### Band gap and effective electron mass of crystals that contain rubidium

Calculated values of band gap and effective electron mass are given for 10 crystals that contain rubidium. All calculations were carried out in FLEUR MaX-R8.1 at the PBEsol level. The crystal structures used here had been relaxed beforehand with r2SCAN.

| crystal | band gap (eV) | electron mass (mₑ) |
|---|---|---|
| Rb2Te (antifluorite) | 1.83 | 0.3 |
| Rb2Se (antifluorite) | 1.75 | 0.3 |
| RbI (rock salt) | 3.71 | 0.3 |
| Rb2S (antifluorite) | 1.92 | 0.3 |
| RbAgCl2 (P-3m1) | 2.40 | 0.4 |
| RbLi2Sb (Heusler) | 1.16 | 0.4 |
| Rb2SiF6 (Fm-3m) | 7.31 | 0.5 |
| Rb2PtCl6 (Fm-3m) | 1.76 | 0.7 |
| Rb2CaH4 (I4/mmm) | 3.12 | 0.8 |
| RbICl2 (R-3m) | 2.02 | 0.9 |

At the upper end of the range of band gap lies Rb2SiF6 with 7.31 eV. At the lower end lies RbLi2Sb with 1.16 eV. No clear relation between the effective electron mass and the band gap is seen in this table. No monotonic trend of the band gap is found along the series Rb2S 1.92 eV, Rb2Se 1.75 eV, Rb2Te 1.83 eV, although only a single element is replaced by the next one down its group.